For 6 crystals of three elements, the density of states near the Fermi level and Fermi velocity given here were calculated with PBEsol, using GPAW. No calculation enters the mean atomic mass, which is determined by the formula of each crystal.

```
crystal            mean atomic mass (u)  DOS within 0.2 eV of the Fermi level (states/eV per atom)  mean Fermi velocity (×10⁵ m/s)
Hg2SbI (P3m1)                    162.46                                                        0.4                           6.961
CdFe2Ru (Heusler)                 81.29                                                        1.3                           1.921
InAgAu2 (F-43m)                  154.16                                                        0.3                          13.280
Al2RhOs (Heusler)                 86.78                                                        0.3                           7.789
TaVSi2 (Pmm2)                     72.02                                                        0.5                           4.315
GaAuMo2 (P4/mmm)                 114.65                                                        0.6                           4.002
```

The density of states near the Fermi level and the Fermi velocity tend to move in opposite directions: where the density of states near the Fermi level is higher, the Fermi velocity is mostly lower.